## Defect formation energy and maximum shift of a host atom of point defects in crystals that contain iridium

For this exercise I calculated the defect formation energy and maximum shift of a host atom of 11 point defects in crystals that contain iridium with PET-OMat-S, running UPET 0.3.1, and collected the results in the table below.

```
crystal   crystal structure                                              defect  defect formation energy (eV)  max. shift of a host atom (Å)
IrSi2              fluorite                   Ir interstitial, cell of 49 atoms                          1.71                           0.11
Cu7Ir                P4/mmm          Cu vacancy (site 3 of 4), cell of 31 atoms                          1.31                           0.04
FeIr3            Cu3Au type                        Ir vacancy, cell of 31 atoms                          1.91                           0.03
Al4CoIr2               R-3m  Ir-on-Al antisite (13-fold site), cell of 28 atoms                          2.08                           0.06
Ni3IrSi4                 Pm   Ir-on-Ni antisite (site 3 of 3), cell of 32 atoms                         −0.56                           0.13
Al4RhIr              I4/mmm                    N interstitial, cell of 25 atoms                         −0.98                           0.25
La2Ir2I            P6_3/mmc                  Ir-on-I antisite, cell of 30 atoms                          3.26                           0.42
YIr2Si2              P4/nmm    Y-on-Ir antisite (5-fold site), cell of 30 atoms                          3.47                           0.41
Mn3Ir              P6_3/mmc                 Ir-on-Mn antisite, cell of 24 atoms                         −0.11                           0.05
Mn2FeIr             Heusler                        Ir vacancy, cell of 31 atoms                          2.19                           0.14
ZnIr2Si2              P-3m1                        Ir vacancy, cell of 29 atoms                          1.37                           0.43
```

No crystal in the table has a defect formation energy above that of the Y-on-Ir antisite in YIr2Si2 (3.47 eV) or below that of the N interstitial in Al4RhIr (−0.98 eV). The defect formation energy and maximum shift of a host atom columns show no clear relation to each other. For the defect energies, the defects are neutral and any atom added or removed is exchanged with its pure element.